### Bulk modulus, transverse speed of sound and mean nearest-neighbour distance for a set of crystals of space group Cm that contain cobalt

For this exercise I calculated the bulk modulus, transverse speed of sound and mean nearest-neighbour distance of 10 crystals of space group Cm that contain cobalt with PET-OMat-S, running UPET, and collected the results in the table below.

| crystal | bulk modulus (GPa) | transverse speed of sound (km/s) | mean nearest-neighbour distance (Å) |
|---|---|---|---|
| CoPt6IrSi8 | 184 | 2.6 | 2.393 |
| Fe3CoNi3 | 156 | 2.7 | 2.477 |
| MnCo2NiB2 | 222 | 3.7 | 2.120 |
| Al4Co3 | 117 | 3.6 | 2.416 |
| Fe3CoPt3 | 152 | 2.1 | 2.599 |
| Al2Co4SiGe3 | 148 | 3.3 | 2.362 |
| Co2NiRhRu | 167 | 3.2 | 2.521 |
| CoNi7SiGe7 | 140 | 2.6 | 2.344 |
| Fe3CoPd3 | 139 | 2.2 | 2.570 |
| CoNiPt2 | 186 | 2.3 | 2.594 |

Crystals with a larger mean nearest-neighbour distance mostly have a lower transverse speed of sound. Compare Al4Co3 with CoNi7SiGe7: with mean nearest-neighbour distance values of 2.416 Å and 2.344 Å, the mean nearest-neighbour distance of Al4Co3 is larger. Its transverse speed of sound, however, is higher, at 3.6 km/s against 2.6 km/s. Another pair that breaks the pattern is Co2NiRhRu and CoPt6IrSi8. Of the two, Co2NiRhRu has the larger mean nearest-neighbour distance (2.521 Å against 2.393 Å), but its transverse speed of sound of 3.2 km/s is higher than the 2.6 km/s found for CoPt6IrSi8.